Calculated mean nearest-neighbour distance, Debye temperature and Young's modulus for crystals of space group C2/m

For 12 crystals of space group C2/m, mean nearest-neighbour distance, Debye temperature and Young's modulus were calculated with SevenNet-0, using SevenNet. The table gives the results.

| crystal | mean nearest-neighbour distance (Å) | elastic Debye temperature (K) | Young's modulus (GPa) |
|---|---|---|---|
| ScInO3 | 2.07 | 348.06 | 87 |
| Hf2Te2SeS | 2.70 | 143.79 | 32 |
| Ta5MoC6 | 2.21 | 427.96 | 293 |
| MgSiO3 | 1.71 | 720.65 | 179 |
| CaMgCdO3 | 2.16 | 387.38 | 92 |
| Fe2CoNi3Pd2 | 2.54 | 335.55 | 135 |
| MgGeO3 | 1.82 | 570.26 | 161 |
| CoW7 | 2.66 | 185.98 | 97 |
| NbVSi4 | 2.59 | 481.88 | 164 |
| InSbOF5 | 2.00 | 190.73 | 25 |
| HfTaRu2O8 | 2.02 | 421.29 | 181 |
| TaNb4Ru5 | 2.68 | 145.71 | 37 |

MgSiO3 has the highest Debye temperature in the table, 720.65 K. Hf2Te2SeS has the lowest, 143.79 K. Mostly, the Young's modulus is higher in crystals whose Debye temperature is higher. Against the trend, MgGeO3 has a higher Debye temperature than HfTaRu2O8, 570.26 K against 421.29 K, and a Young's modulus that is lower, 161 GPa against 181 GPa.